C/a ratio, minimum direct gap and volume per atom of crystals of two elements

For 14 crystals of two elements, the c/a ratio, minimum direct gap and volume per atom given below were calculated with PBEsol, using the unnamed plane-wave code. The mean atomic mass given in the table derives from the formula alone.

```
crystal	mean atomic mass (u)	c/a	minimum direct gap (eV)	volume per atom (Å³)
HfS2 (rutile)	80.87	0.61	0.28	22.1
PtS (P4_2/mmc)	113.57	1.75	0.53	18.3
Mg3Sb2 (P-3m1)	63.29	1.58	1.10	25.8
PbS (P6_3/mmc)	119.63	1.20	1.29	31.4
GaN (NiAs type)	41.87	1.70	1.72	9.6
BaO (NiAs type)	76.66	1.76	2.47	20.5
B6As (R-3m)	19.97	1.93	2.65	9.2
BeS (P4/nmm)	20.54	1.63	3.39	16.8
SiC (wurtzite)	20.05	1.64	3.86	10.3
AlN (wurtzite)	20.49	1.60	4.09	10.5
HfO2 (CdI2 type)	70.16	1.41	4.85	13.4
SiO2 (P3_221)	20.03	1.10	6.03	12.8
SiO2 (P3_121)	20.03	1.10	6.03	12.8
Al2O3 (corundum)	20.39	2.73	6.03	8.6
```

Averaged over the 5 crystals that contain oxygen, the minimum direct gap is 5.08 eV. Over the other crystals it is 2.10 eV. The mean atomic mass tends to fall as the minimum direct gap rises across the table. HfO2 departs from this tendency: its minimum direct gap is larger than that of B6As (4.85 eV against 2.65 eV), yet its mean atomic mass is higher (70.16 u against 19.97 u).